# Band gap and effective electron mass of crystals that contain tin

Calculated values of the band gap and effective electron mass for 10 crystals that contain tin are collected in the table. The calculations used LAK in VASP. Before these calculations, the structures had been relaxed with another method, PBEsol. One column is not a calculated result: the mean atomic mass, which is fixed by the formula.

| crystal | band gap (eV) | electron mass (mₑ) | mean atomic mass (u) |
|---|---|---|---|
| Ge2SnN4 (Pm) | 1.797 | 0.22 | 45.7 |
| Mg2SiSnO6 (R3) | 4.640 | 0.39 | 29.1 |
| Si3SnO8 (Immm) | 4.715 | 0.36 | 27.6 |
| Sr2ZrSnO6 (I4/m) | 5.065 | 0.55 | 48.1 |
| HfSnO4 (Pmmm) | 2.997 | 0.34 | 60.2 |
| SnSiO4 (P2) | 2.947 | 0.47 | 35.1 |
| ZrSnPb2O6 (Amm2) | 2.963 | 0.34 | 72.0 |
| Ge3SnO8 (Immm) | 2.235 | 0.25 | 38.7 |
| BaSr2Sn3O9 (P-3m1) | 2.515 | 0.24 | 54.2 |
| TiSnS4 (Imma) | 0.473 | 0.30 | 49.1 |

Looking at the band gap column, the largest value belongs to Sr2ZrSnO6 (5.065 eV) and the smallest to TiSnS4 (0.473 eV). A larger effective electron mass mostly goes with a larger band gap in this table. SnSiO4 goes against this tendency. Its effective electron mass is larger than that of Si3SnO8 (0.47 mₑ against 0.36 mₑ), yet its band gap, 2.947 eV, is smaller than the 4.715 eV of Si3SnO8. Compare TiSnS4 and BaSr2Sn3O9 as well. The effective electron mass of TiSnS4 (0.30 mₑ) is larger than that of BaSr2Sn3O9 (0.24 mₑ), while the band gap of TiSnS4 is smaller, with 0.473 eV against 2.515 eV. For the 3 crystals that contain silicon, the band gap averages 4.101 eV. The other crystals average 2.578 eV.